We calculated the bulk modulus, longitudinal speed of sound and formation energy of 13 crystals of three elements with PET-MAD-S 1.6, using UPET 0.3.1, and the results are given below.

| crystal | structure | bulk modulus (GPa) | longitudinal speed of sound (km/s) | formation energy (eV/atom) |
|---|---|---|---|---|
| Al2CdCu | P-3m1 | 71 | 4.63 | 0.038 |
| Nb6SnPb | Pm-3 | 139 | 4.73 | −0.101 |
| CaZnCu4 | Cmmm | 89 | 4.67 | −0.177 |
| GaInSb2 | F-43m | 44 | 3.69 | −0.214 |
| TiSiC2 | R3m | 181 | 9.37 | −0.225 |
| ZnHg2Te3 | Cc | 42 | 2.98 | −0.339 |
| Ga4As3P | Amm2 | 66 | 4.94 | −0.455 |
| GaIn2S3 | Immm | 47 | 4.00 | −0.531 |
| PdPtSi2 | Pmc2_1 | 160 | 5.02 | −0.607 |
| TaNbC2 | P3m1 | 238 | 6.12 | −0.717 |
| TiMoSe4 | Imma | 59 | 4.45 | −0.831 |
| TaNbP2 | Pc | 170 | 5.87 | −1.062 |
| BaSrF4 | P4/nmm | 66 | 4.82 | −4.237 |

As a tendency, crystals with a higher longitudinal speed of sound also showed a higher bulk modulus. A counterexample was Ga4As3P compared with CaZnCu4. Its longitudinal speed of sound of 4.94 km/s exceeded the 4.67 km/s of CaZnCu4, but its bulk modulus of 66 GPa was lower than the 89 GPa of CaZnCu4.